The table below lists the Fermi velocities of 8 crystals of two elements, which I calculated with GAM in VASP 6.6.1. The mean atomic mass was derived from the formula rather than from the runs.

| crystal | structure | mean Fermi velocity (×10⁵ m/s) | mean atomic mass (u) |
|---|---|---|---|
| TaPt | CsCl type | 3.88 | 188.01 |
| Pt2Mo | I4/mmm | 1.96 | 162.04 |
| VPt | CsCl type | 2.71 | 123.01 |
| TiPt | CsCl type | 3.89 | 121.47 |
| TiCu | P4/nmm | 3.63 | 55.71 |
| GaP | rock salt | 7.13 | 50.35 |
| TiP | rock salt | 5.31 | 39.42 |
| NiSi2 | fluorite | 6.58 | 38.29 |

Of all the crystals in the table, GaP came out with the highest Fermi velocity, 7.13 ×10⁵ m/s, while Pt2Mo came out with the lowest Fermi velocity, 1.96 ×10⁵ m/s. Crystals with a higher mean atomic mass mostly had a lower Fermi velocity. TaPt and VPt did not fit this. The mean atomic mass of TaPt was higher (188.01 u against 123.01 u), but its Fermi velocity was higher, 3.88 ×10⁵ m/s against 2.71 ×10⁵ m/s. Taking only the 4 crystals that contain platinum, I got a mean Fermi velocity of 3.11 ×10⁵ m/s. The others gave a mean of 5.66 ×10⁵ m/s.